## Calculated ionisation energy and electron affinity for films with (110) faces

Calculated with WC in GPAW 26.7.0: ionisation energy and electron affinity of 16 films with (110) faces. All crystals were relaxed with r2SCAN first.

| crystal | crystal structure | film | ionisation energy (eV) | electron affinity (eV) |
|---|---|---|---|---|
| BeSiAs2(110) | I-42d | 11.3 Å | 5.194 | 4.76 |
| LiSi2N3(110) | Cmc2_1 | 13.8 Å | 5.467 | 1.76 |
| BeS(110) | zinc blende | 5.2 Å | 6.331 | 2.42 |
| Mg2Si(110) | antifluorite | 4.5 Å | 3.809 | 3.22 |
| CsTlICl(110) | P4mm | 10.3 Å | 5.015 | 2.11 |
| GaAs(110) | zinc blende | 10.1 Å | 4.939 | 4.21 |
| Ga3AsN2(110) | Cmc2_1 | 10.3 Å | 5.424 | 4.23 |
| AgInTe2(110) | I-42d | 6.8 Å | 5.271 | 4.28 |
| PbSe(110) | rock salt | 8.6 Å | 4.514 | 3.46 |
| Si(110) | Ia-3 | 4.7 Å, H-capped | 5.046 | 3.00 |
| Ga2InP3(110) | Cmc2_1 | 7.7 Å | 5.545 | 3.76 |
| TiO2(110) | I4_1/amd | 5.3 Å | 7.231 | 4.40 |
| Al4CO4(110) | Cmc2_1 | 9.6 Å | 4.163 | 3.96 |
| TiRuTe(110) | half-Heusler | 6.4 Å | 4.031 | 3.93 |
| GaCuS2(110) | I-42d | 7.5 Å | 5.379 | 3.92 |
| ScAsO4(110) | I4_1/amd | 9.5 Å | 7.854 | 4.37 |

In this table, ionisation energy and electron affinity show no clear relation.